We look at 13 crystals that contain rubidium. The table gives their band gaps. The values were calculated in Quantum ESPRESSO with HSE06. All structures were first relaxed. This was done with PBEsol. Note the mean atomic mass column. It is taken from the formula, not from the calculations.

| crystal | structure | band gap (eV) | mean atomic mass (u) |
|---|---|---|---|
| Rb2O | rutile | 1.30 | 62.3 |
| CsRbCl2 | P4/mmm | 6.00 | 72.3 |
| RbKTiCl6 | F-43m | 3.46 | 42.8 |
| RbZnCl3 | P6_3/mmc | 5.58 | 51.4 |
| RbNiCl3 | P6_3/mmc | 3.32 | 50.1 |
| Rb2PdCl6 | Fm-3m | 2.32 | 54.5 |
| RbCl | rock salt | 6.27 | 60.5 |
| Rb2K3Cl5 | C2/m | 6.39 | 46.5 |
| Rb2ZnNiCl6 | P-3m1 | 3.66 | 50.8 |
| Cs3RbCl4 | Pm-3m | 6.08 | 78.2 |
| RbIO3 | R3m | 3.46 | 52.1 |
| RbBr | rock salt | 5.49 | 82.7 |
| CsRbSI3Br3 | R3m | 1.59 | 96.8 |

Is the mean atomic mass related to the band gap here? The table shows no clear link. 9 crystals in the table contain chlorine. Their mean band gap is 4.79 eV. The other crystals have a mean band gap of 2.96 eV. The band gap of RbZnCl3 is 5.58 eV, close to the 5.49 eV of RbBr. The mean atomic mass, however, is 51.4 u for RbZnCl3 and 82.7 u for RbBr.